# Point defects in crystals that contain manganese, maximum atomic spin moment and change in volume per atom

The table lists maximum atomic spin moment and change in volume per atom for 17 point defects in crystals that contain manganese, all calculated with r2SCAN in VASP 6.6.1.

```json
[
  {"crystal": "MnGaCo2", "crystal structure": "Heusler", "defect": "Pb-doped, cell of 32 atoms", "max. spin moment of an atom (μB)": 3.201, "change in volume (%)": 2.95},
  {"crystal": "MnGa", "crystal structure": "P4/mmm", "defect": "25% Mo, +1.5% biaxial strain in the (001) plane", "max. spin moment of an atom (μB)": 3.461, "change in volume (%)": 2.86},
  {"crystal": "MnNi4Cu3", "crystal structure": "I4/mmm", "defect": "16.7% Pd", "max. spin moment of an atom (μB)": 3.763, "change in volume (%)": 2.45},
  {"crystal": "MnNi3", "crystal structure": "Cu3Au type", "defect": "Pt-doped, cell of 32 atoms", "max. spin moment of an atom (μB)": 3.652, "change in volume (%)": 1.63},
  {"crystal": "MnFeNi2", "crystal structure": "P4/mmm", "defect": "25% Cu", "max. spin moment of an atom (μB)": 3.701, "change in volume (%)": 0.70},
  {"crystal": "Sr2MnO4", "crystal structure": "I4/mmm", "defect": "Cr-doped, cell of 28 atoms", "max. spin moment of an atom (μB)": 2.736, "change in volume (%)": 0.48},
  {"crystal": "MnNi2Sn", "crystal structure": "Heusler", "defect": "25% In", "max. spin moment of an atom (μB)": 3.890, "change in volume (%)": 0.03},
  {"crystal": "MnPd", "crystal structure": "CsCl type", "defect": "Pt-doped, cell of 32 atoms", "max. spin moment of an atom (μB)": 4.176, "change in volume (%)": -0.03},
  {"crystal": "MnSbSe2I", "crystal structure": "C2/m", "defect": "16.7% Sn", "max. spin moment of an atom (μB)": 4.415, "change in volume (%)": -0.22},
  {"crystal": "MnRh2O4", "crystal structure": "spinel", "defect": "Fe-doped, cell of 28 atoms", "max. spin moment of an atom (μB)": 4.376, "change in volume (%)": -0.62},
  {"crystal": "MgMn2O4", "crystal structure": "I4_1/a", "defect": "6.25% N", "max. spin moment of an atom (μB)": 3.770, "change in volume (%)": -0.67},
  {"crystal": "MgMn", "crystal structure": "CsCl type", "defect": "Cu-doped, cell of 32 atoms", "max. spin moment of an atom (μB)": 4.115, "change in volume (%)": -0.70},
  {"crystal": "Mn3WO6", "crystal structure": "R-3", "defect": "Ta-doped, cell of 40 atoms", "max. spin moment of an atom (μB)": 4.447, "change in volume (%)": -0.89},
  {"crystal": "CsMnI3", "crystal structure": "P6_3/mmc", "defect": "K-doped, cell of 30 atoms", "max. spin moment of an atom (μB)": 4.459, "change in volume (%)": -1.11},
  {"crystal": "CsMnF3", "crystal structure": "cubic perovskite", "defect": "Cu-doped, cell of 30 atoms", "max. spin moment of an atom (μB)": 4.593, "change in volume (%)": -1.48},
  {"crystal": "Ba2MnMoO6", "crystal structure": "Fm-3m", "defect": "12.5% Rb", "max. spin moment of an atom (μB)": 4.297, "change in volume (%)": -1.70},
  {"crystal": "ZrMnF6", "crystal structure": "Fm-3m", "defect": "In-doped, cell of 32 atoms", "max. spin moment of an atom (μB)": 4.591, "change in volume (%)": -2.62}
]
```

Range of change in volume per atom: from -2.62 % for In-doped ZrMnF6 up to 2.95 % for Pb-doped MnGaCo2. Most crystals with a larger change in volume per atom have a smaller maximum atomic spin moment, but the trend is not strict. The trend fails for MnNi4Cu3 with 16.7% Pd and Cr-doped Sr2MnO4. Although the change in volume per atom of MnNi4Cu3 with 16.7% Pd is larger (2.45 %, against 0.48 %), its maximum atomic spin moment is larger, at 3.763 μB against 2.736 μB. The same happens with Pt-doped MnPd against MgMn2O4 with 6.25% N. Pt-doped MnPd shows the larger change in volume per atom, -0.03 % to -0.67 %, while its maximum atomic spin moment of 4.176 μB is larger than the 3.770 μB of MgMn2O4 with 6.25% N. For the 4 entries that contain nickel, the mean change in volume per atom comes to 1.20 %, against -0.29 % for the others.